## Mean nearest-neighbour distance, formation energy and density of crystals that contain scandium

For 16 crystals that contain scandium, the mean nearest-neighbour distance, formation energy and density were calculated with SevenNet-0. The calculations were run in SevenNet, and the results are collected in the table below. Mean atomic masses are taken from the formula of each crystal.

| crystal | structure | mean nearest-neighbour distance (Å) | formation energy (eV/atom) | mean atomic mass (u) | density (g/cm³) |
|---|---|---|---|---|---|
| Sc3Al5N8 | Pm | 1.9405 | -1.4725 | 24 | 3.29 |
| Sc3Al2N5 | I4/mmm | 2.1360 | -1.5571 | 26 | 4.13 |
| Sc2AlN3 | C2/m | 2.1404 | -1.6405 | 26 | 4.16 |
| Sc4AlN5 | I4/mmm | 2.1449 | -1.7576 | 28 | 4.21 |
| Sc5AlN6 | C2/m | 2.1731 | -1.7977 | 28 | 4.22 |
| Sc2In | P6_3/mmc | 3.0013 | -0.4221 | 68 | 4.85 |
| ScGaO3 | R3c | 1.9758 | -2.6895 | 33 | 4.92 |
| Y2ScAlO6 | P4/mmm | 2.0480 | -3.1368 | 35 | 4.93 |
| Sc3AlInN5 | Cm | 2.1579 | -1.3252 | 35 | 5.13 |
| ScGa2InO6 | P3m1 | 2.0366 | -2.1334 | 40 | 5.49 |
| ScAuF4 | R-3m | 2.1897 | -2.5755 | 53 | 6.29 |
| ScVGe4 | F222 | 2.6951 | -0.3407 | 64 | 6.47 |
| BaScNbPbO6 | R3 | 2.1652 | -2.7052 | 58 | 6.71 |
| ScZn2Ru | Heusler | 2.7301 | -0.3073 | 69 | 7.34 |
| Lu2ScAlO6 | P4/mmm | 2.0275 | -3.0276 | 52 | 7.59 |
| ScHf5 | P-62m | 3.1531 | -0.0005 | 156 | 11.45 |

Crystals with a larger mean nearest-neighbour distance tend to have a higher mean atomic mass as well. The tendency does not hold for Sc5AlN6 and Lu2ScAlO6: Sc5AlN6 has the larger mean nearest-neighbour distance, 2.1731 Å against 2.0275 Å, but a lower mean atomic mass, 28 u against 52 u. Sc4AlN5 and ScGa2InO6 likewise do not follow the tendency. With 2.1449 Å, Sc4AlN5 has a larger mean nearest-neighbour distance than ScGa2InO6, which reaches 2.0366 Å. The mean atomic mass of Sc4AlN5 is nonetheless lower, at 28 u against 40 u. Such calculations do not establish that the crystals can be made. Some of them have been described only on paper.